# Calculated mean nearest-neighbour distance, lattice parameter c and minimum optical phonon frequency for crystals of space group I4_1md

We calculate the mean nearest-neighbour distance, lattice parameter c and minimum optical phonon frequency of 7 crystals of space group I4_1md with rev-vdW-DF2, running CP2K, and collect the results in this table.

```
crystal  mean nearest-neighbour distance (Å)   c (Å)  min. optical phonon at Γ (cm⁻¹)
LaIrP                                 2.6377  14.342                               84
WAs                                   2.5716  11.567                               99
WP                                    2.4630  11.184                              112
MoAs                                  2.5729  11.657                              120
TaAs                                  2.6209  11.728                              121
TaP                                   2.5285  11.393                              139
NbAs                                  2.6397  11.775                              144
```

LaIrP shows the lowest minimum optical phonon frequency (84 cm⁻¹), while NbAs shows the highest (144 cm⁻¹). Knowing the minimum optical phonon frequency of a crystal here tells little about its mean nearest-neighbour distance.